**Densities of states near the Fermi level for a set of crystals of two elements**

The densities of states near the Fermi level of 16 crystals of two elements were obtained from PBE calculations run in FLEUR MaX-R8.1, and the results are tabulated here. All crystals were taken in structures that had already been relaxed with PBEsol. The mean atomic mass was taken from the formula and was not calculated.

| crystal | structure | DOS within 0.2 eV of the Fermi level (states/eV per atom) | mean atomic mass (u) |
|---|---|---|---|
| ScGe | Cmcm | 0.50 | 58.79 |
| Zr3Ga2 | P4/mbm | 1.07 | 82.62 |
| InSn3 | Cu3Au type | 0.55 | 117.74 |
| VW | Cmmm | 0.86 | 117.39 |
| CuRu3 | P-6m2 | 0.73 | 91.69 |
| Mg3Sn | P6_3/mmc | 0.45 | 47.91 |
| PtO2 | rutile | 0.46 | 75.69 |
| CuO | wurtzite | 1.12 | 39.77 |
| W3Mo | P4/mmm | 0.52 | 161.87 |
| GaP | WC type | 0.38 | 50.35 |
| Al2Co | Cmcm | 0.48 | 37.63 |
| NbMn | Cmmm | 1.10 | 73.92 |
| W3Mo2 | R-3m | 0.49 | 148.68 |
| CuAu | Pmmn | 0.27 | 130.26 |
| TaGe | I-4m2 | 0.57 | 126.79 |
| In3Sn | Pmmn | 0.51 | 115.79 |

Within this table, no clear connection was found between the mean atomic mass of a crystal and its density of states near the Fermi level. No crystal in the table had a density of states near the Fermi level above that of CuO, which was 1.12 states/eV per atom, or below that of CuAu, which was 0.27 states/eV per atom.